Calculations with PET-MAD-S 1.6+D3(BJ) in UPET gave the volume per atom and density of the 14 crystals of space group R-3m that contain sulfur in this table. The formula alone fixes the mean atomic mass, so it is not a result of the calculations.

| crystal | mean atomic mass (u) | volume per atom (Å³) | density (g/cm³) |
|---|---|---|---|
| BS | 21 | 13.488 | 2.6 |
| KScS2 | 37 | 22.506 | 2.7 |
| NaScS2 | 33 | 19.679 | 2.8 |
| KSbS2 | 56 | 25.776 | 3.6 |
| GaS | 51 | 21.367 | 4.0 |
| SnS2 | 61 | 22.928 | 4.4 |
| In2S3 | 65 | 22.269 | 4.9 |
| AgGaS2 | 60 | 20.060 | 5.0 |
| NaLuS2 | 66 | 21.053 | 5.2 |
| Sb2TeS2 | 87 | 26.776 | 5.4 |
| Bi2S3 | 103 | 25.952 | 6.6 |
| PdPt3S8 | 79 | 18.933 | 6.9 |
| Bi2Se2S | 122 | 27.685 | 7.3 |
| Bi2Te2S | 141 | 31.309 | 7.5 |

Of these, Bi2Te2S has the largest volume per atom (31.309 Å³) and BS the smallest volume per atom (13.488 Å³). Crystals with a higher mean atomic mass mostly have a larger volume per atom. PdPt3S8 breaks this tendency: its mean atomic mass is higher than that of KScS2 (79 u against 37 u), yet its volume per atom is smaller (18.933 Å³ against 22.506 Å³). Averaged over the 3 crystals that contain bismuth, the volume per atom is 28.315 Å³, against 21.349 Å³ for the others.